**Calculated Poisson's ratio and Grüneisen parameter for crystals that contain aluminium**

Below are 17 crystals that contain aluminium. For each one, the table shows the Poisson's ratio and Grüneisen parameter that come out of our PBEsol calculations in VASP 6.6.1.

| crystal | Poisson's ratio | Grüneisen parameter at 300 K |
|---|---|---|
| AlPO4 (I-4) | 0.0881 | 0.49 |
| Al2HgS4 (I-4) | 0.2675 | 0.58 |
| AlBPN (P3m1) | 0.2265 | 0.68 |
| Al3P2N (P3m1) | 0.2993 | 0.93 |
| SrAl2H2 (P-3m1) | 0.1549 | 1.25 |
| VAl (Cmmm) | 0.2709 | 1.55 |
| Al3Ni2 (P-3m1) | 0.2339 | 1.55 |
| ScAl (CsCl type) | 0.2723 | 1.55 |
| TaAl (Cmmm) | 0.3106 | 1.56 |
| NbAlRu2 (Heusler) | 0.2848 | 1.75 |
| HfAlCu2 (Heusler) | 0.3333 | 1.76 |
| AlNiCu (Imm2) | 0.3576 | 1.94 |
| ScAlIr2 (P4/mmm) | 0.2976 | 1.96 |
| AlRu (NiAs type) | 0.3464 | 2.22 |
| AlCuPt2 (P4/mmm) | 0.3155 | 2.27 |
| ScAlAu2 (Heusler) | 0.4084 | 2.56 |
| ScAlIn2N4 (Cmmm) | 0.2581 | 2.61 |

The Poisson's ratio runs from 0.0881 for AlPO4 up to 0.4084 for ScAlAu2. Grüneisen parameter and Poisson's ratio tend to move together here: a larger Grüneisen parameter usually comes with a higher Poisson's ratio. Not every pair follows it. ScAlIn2N4 has a Grüneisen parameter of 2.61 and TaAl one of 1.56, but the Poisson's ratio of ScAlIn2N4 is 0.2581, which is lower than the 0.3106 of TaAl. ScAlAu2 and ScAlIn2N4 have almost the same Grüneisen parameter, 2.56 and 2.61, but their Poisson's ratio differs clearly: 0.4084 against 0.2581. We get a mean Poisson's ratio of 0.2046 for the 3 crystals that contain phosphorus and 0.2937 for all the others.